**Table of maximum zone-centre phonon frequency without LO shift and mean nearest-neighbour distance for crystals of four elements**

I calculated the maximum zone-centre phonon frequency without LO shift and mean nearest-neighbour distance of 8 crystals of four elements with PBE, using VASP, and collect the results in the table below.

| crystal | max. phonon at Γ, no LO shift (cm⁻¹) | mean nearest-neighbour distance (Å) |
|---|---|---|
| Cs2SnI5Cl (I4mm) | 248.00 | 3.10 |
| TiTaCuRu (F-43m) | 216.11 | 2.70 |
| TiZnNiCu (P4mm) | 257.38 | 2.54 |
| Zn5TeSeS3 (R3m) | 318.52 | 2.40 |
| Sc3AlIn2N6 (C2/m) | 630.40 | 2.19 |
| BaTi2PbO6 (Pmm2) | 712.90 | 2.03 |
| HgSiPN (P3m1) | 914.47 | 2.00 |
| AlGaIn2O6 (R3) | 629.44 | 1.98 |

Of the crystals in the table, Cs2SnI5Cl has the largest mean nearest-neighbour distance, 3.10 Å, and AlGaIn2O6 has the smallest, 1.98 Å. Crystals with a higher maximum zone-centre phonon frequency without LO shift tend to have a smaller mean nearest-neighbour distance, although the trend is not strict. This does not hold for BaTi2PbO6 and AlGaIn2O6. Although BaTi2PbO6 has the higher maximum zone-centre phonon frequency without LO shift (712.90 cm⁻¹ against 629.44 cm⁻¹), its mean nearest-neighbour distance (2.03 Å) is larger than that of AlGaIn2O6 (1.98 Å).